The table lists 8 crystals of space group Amm2 that contain oxygen with their effective electron mass and band gap. All values were calculated with PBEsol in VASP 6.6.1.

| crystal | electron mass (mₑ) | band gap (eV) |
|---|---|---|
| SnPbO3 | 0.27 | 1.18 |
| RbKTa2O6 | 0.39 | 2.04 |
| ZrHf2SnPb4O12 | 0.32 | 2.23 |
| K3TaNbSbO9 | 0.46 | 2.31 |
| Zn3CdS2O2 | 0.15 | 0.85 |
| TaGe2BiO6 | 1.10 | 2.10 |
| Li8ZrSnO8 | 0.68 | 3.21 |
| BaSi2PbO6 | 0.49 | 2.92 |

The band gap and the effective electron mass tend to rise together. A larger band gap usually comes with a larger effective electron mass. Compare K3TaNbSbO9 and TaGe2BiO6: band gap 2.31 eV and 2.10 eV, effective electron mass 0.46 mₑ and 1.10 mₑ. Here the crystal with the larger band gap has the smaller effective electron mass, against the trend.

The band gaps here come from PBEsol. They are usually smaller than measured ones.